I ran 14 films with (10-11) faces through the unnamed plane-wave code at the HSE06 level. The table gives their density of states near the Fermi level and work function. I didn't relax the structures with the method used here. They had been relaxed with r2SCAN beforehand.

| crystal | crystal structure | film | DOS within 0.2 eV of the Fermi level (states/eV per atom) | work function (eV) |
|---|---|---|---|---|
| VB2(10-11) | P6/mmm | 3.9 Å | 0.204 | 4.853 |
| AlGa8Ni6(10-11) | R-3 | 11.1 Å | 0.320 | 4.545 |
| Ag(10-11) | P6_3/mmc | 4.2 Å | 0.260 | 4.466 |
| FeSn(10-11) | P6/mmm | 11.5 Å | 0.349 | 4.258 |
| Ta6V7(10-11) | R-3m | 12.8 Å | 0.657 | 4.030 |
| Ta6Al7(10-11) | R-3m | 8.7 Å | 0.445 | 3.983 |
| Ta6Nb(10-11) | R-3 | 8.2 Å | 0.915 | 3.952 |
| Mo2O3(10-11) | R-3c | 9.7 Å | 0.238 | 3.899 |
| Ti3Sn(10-11) | P6_3/mmc | 3.4 Å | 0.914 | 3.824 |
| Ta2N(10-11) | P-31m | 13.4 Å | 0.359 | 3.557 |
| MgB2(10-11) | P6/mmm | 8.5 Å | 0.199 | 3.389 |
| ZrO(10-11) | P-62m | 7.8 Å | 0.199 | 3.108 |
| BaSi2(10-11) | P6/mmm | 14.5 Å | 0.314 | 3.046 |
| Zr3O2(10-11) | R-3c | 9.2 Å | 0.423 | 2.807 |

- The largest work function in the table belongs to VB2(10-11) (4.853 eV). The smallest belongs to Zr3O2(10-11) (2.807 eV).
- There is no clear trend between work function and density of states near the Fermi level in these crystals.
- Compare Mo2O3(10-11) and Ti3Sn(10-11). Their work functions are close, 3.899 eV and 3.824 eV. Their densities of states near the Fermi level, 0.238 states/eV per atom and 0.914 states/eV per atom, are clearly apart.
- Group the crystals by whether they contain oxygen. The 3 that do have a mean work function of 3.271 eV. The others come to 3.991 eV.